The bulk modulus and mean nearest-neighbour distance shown below were not measured but calculated, with PBEsol in VASP 6.6.1, for 9 crystals of space group P-6m2 that contain nitrogen.

```json
[
  {"crystal": "CrMoCN", "bulk modulus (GPa)": 373.04, "mean nearest-neighbour distance (Å)": 2.058},
  {"crystal": "Y5GaN6", "bulk modulus (GPa)": 136.58, "mean nearest-neighbour distance (Å)": 2.249},
  {"crystal": "Sc5GaN6", "bulk modulus (GPa)": 171.28, "mean nearest-neighbour distance (Å)": 2.111},
  {"crystal": "ZrTiN2", "bulk modulus (GPa)": 271.60, "mean nearest-neighbour distance (Å)": 2.176},
  {"crystal": "Nb2WCN2", "bulk modulus (GPa)": 340.07, "mean nearest-neighbour distance (Å)": 2.183},
  {"crystal": "ScCu2IN2", "bulk modulus (GPa)": 110.89, "mean nearest-neighbour distance (Å)": 2.153},
  {"crystal": "W2Mo3N5", "bulk modulus (GPa)": 385.24, "mean nearest-neighbour distance (Å)": 2.161},
  {"crystal": "TaW2CN2", "bulk modulus (GPa)": 394.43, "mean nearest-neighbour distance (Å)": 2.190},
  {"crystal": "ScV2BrN2", "bulk modulus (GPa)": 163.61, "mean nearest-neighbour distance (Å)": 2.089}
]
```

If we compare the mean nearest-neighbour distance with the bulk modulus, no clear pattern appears in these data. Of all the crystals listed, Y5GaN6 has the largest mean nearest-neighbour distance (2.249 Å) and CrMoCN the smallest (2.058 Å).